Calculated densities of states near the Fermi level of crystals of space group P3m1

The table lists the calculated densities of states near the Fermi level of 16 crystals of space group P3m1, obtained with PBE+D3(BJ) in GPAW 26.7.0. Before these calculations, the structures were relaxed with PBE. Mean atomic masses derive from the formulas, not from the calculations. Some of these crystals exist only on paper, and calculations of this kind cannot show whether all of them can be made.

```
crystal    mean atomic mass (u)  DOS within 0.2 eV of the Fermi level (states/eV per atom)
BaAlCdSi2                    67                                                      0.466
SrAlCdSi2                    57                                                      0.407
GePb2C                      125                                                      0.327
GaSb2AsP2                    75                                                      0.198
Na4PNF2                      22                                                      0.192
Si2GeC                       35                                                      0.179
Hg2AsCl                     128                                                      0.172
GaInSbP                      84                                                      0.156
SiGe2Pb3                    132                                                      0.152
Hg2AsBr                     139                                                      0.146
AlGaAsN                      46                                                      0.136
Ga2AsN                       57                                                      0.131
Ga2InSb2P                    88                                                      0.100
AlGa3PN3                     39                                                      0.059
Ga4PN3                       44                                                      0.054
InBSbAs                      81                                                      0.045
```

The mean atomic mass of these crystals shows no clear dependence on their density of states near the Fermi level. BaAlCdSi2 has the highest density of states near the Fermi level in the table, at 0.466 states/eV per atom, and InBSbAs the lowest, at 0.045 states/eV per atom.